# Computed volume per atom, formation energy and longitudinal speed of sound of selected crystals of space group Cmmm

For 7 crystals of space group Cmmm, the volume per atom, formation energy and longitudinal speed of sound given here were calculated with SevenNet-0, using SevenNet.

```
crystal,volume per atom (Å³),formation energy (eV/atom),longitudinal speed of sound (km/s)
Na2YS2F,21.905,-1.9663,5.48
Na2YSe2F,24.274,-1.8969,4.77
Zn2SiO4,9.980,-1.8295,6.51
Na2YTe2F,29.322,-1.6807,3.66
ThWB4,11.447,-0.6094,5.08
Zn2CdCo6Si3,12.037,-0.2950,5.83
V5Au,14.267,-0.0222,5.13
```

A tendency can be seen for the longitudinal speed of sound to be lower in those crystals whose volume per atom is larger. An exception is Na2YS2F compared with ThWB4: its volume per atom is larger, 21.905 Å³ against 11.447 Å³, yet its longitudinal speed of sound, 5.48 km/s, is higher than the 5.08 km/s of ThWB4.